# Crystals of space group P-3m1 that contain antimony: mean nearest-neighbour distance, formation energy, density of states at the Fermi level and maximum atomic spin moment

For 8 crystals of space group P-3m1 that contain antimony we computed the mean nearest-neighbour distance, formation energy, density of states at the Fermi level and maximum atomic spin moment at the PBE level in VASP. The results are given in the following table.

| crystal | mean nearest-neighbour distance (Å) | formation energy (eV/atom) | DOS at the Fermi level (states/eV per atom) | max. spin moment of an atom (μB) |
|---|---|---|---|---|
| MnWSb2 | 2.74 | 0.3910 | 1.367 | 3.14 |
| WMoSb2 | 2.73 | 0.4478 | 0.464 | 0.31 |
| YMn2Sb2 | 2.79 | -0.2235 | 1.558 | 3.76 |
| GdMn2Sb2 | 2.81 | -0.2282 | 1.730 | 6.80 |
| VWSb2 | 2.76 | 0.3332 | 0.853 | 1.61 |
| CrWSb2 | 2.75 | 0.4407 | 0.707 | 3.01 |
| LuMn2Sb2 | 2.78 | -0.1505 | 1.484 | 3.74 |
| ScMn2Sb2 | 2.69 | -0.1391 | 0.678 | 2.99 |

The mean nearest-neighbour distance is largest for GdMn2Sb2 (2.81 Å) and smallest for ScMn2Sb2 (2.69 Å). There is a tendency for a larger mean nearest-neighbour distance to come with a higher density of states at the Fermi level, with some exceptions. For WMoSb2 against ScMn2Sb2 it works the other way: the larger mean nearest-neighbour distance belongs to WMoSb2 (2.73 Å against 2.69 Å), but the density of states at the Fermi level of WMoSb2 is lower (0.464 states/eV per atom against 0.678 states/eV per atom).